# Calculated mean nearest-neighbour distance and band gap of films with (100) faces that contain oxygen

We calculated the mean nearest-neighbour distance and band gap of 11 films with (100) faces that contain oxygen with r2SCAN, running VASP, and the values are set out in the table below.

| crystal | crystal structure | film | mean nearest-neighbour distance (Å) | band gap (eV) |
|---|---|---|---|---|
| CO2(100) | P4_12_12 | 6.0 Å | 1.2836 | 5.3 |
| HfSiO4(100) | P-42_1m | 6.7 Å | 1.6937 | 4.0 |
| ZrTiO4(100) | Pmma | 3.9 Å | 1.9007 | 3.3 |
| NbVBi2O8(100) | I-4m2 | 11.1 Å | 1.8697 | 2.9 |
| MgSb2O6(100) | P4_2/mnm | 4.7 Å | 1.9299 | 2.3 |
| Cd2Sn3O8(100) | C2/m | 10.6 Å | 2.0737 | 2.2 |
| Sr2MgWO6(100) | I4/m | 11.1 Å | 2.0068 | 2.2 |
| ZrSO(100) | P4/nmm | 5.4 Å | 2.2788 | 2.0 |
| Zn2AgBO4(100) | I-42m | 4.7 Å | 1.7140 | 1.5 |
| PbO2(100) | rutile | 5.0 Å | 2.1286 | 1.1 |
| HfWO4(100) | P4/nmm | 5.3 Å | 2.0524 | 0.0 |

- As a tendency, the mean nearest-neighbour distance decreased across the table as the band gap increased.
- An exception was found in MgSb2O6(100) and Zn2AgBO4(100). Although the band gap was larger for MgSb2O6(100) (2.3 eV) than for Zn2AgBO4(100) (1.5 eV), the mean nearest-neighbour distance of MgSb2O6(100) was larger: 1.9299 Å against 1.7140 Å.
- The comparison of ZrSO(100) with HfWO4(100) gave one more exception. In spite of the larger band gap of ZrSO(100), 2.0 eV compared with 0.0 eV, its mean nearest-neighbour distance of 2.2788 Å was larger than the 2.0524 Å of HfWO4(100).
- The largest mean nearest-neighbour distance in the table was that of ZrSO(100), 2.2788 Å, and the smallest was that of CO2(100), 1.2836 Å.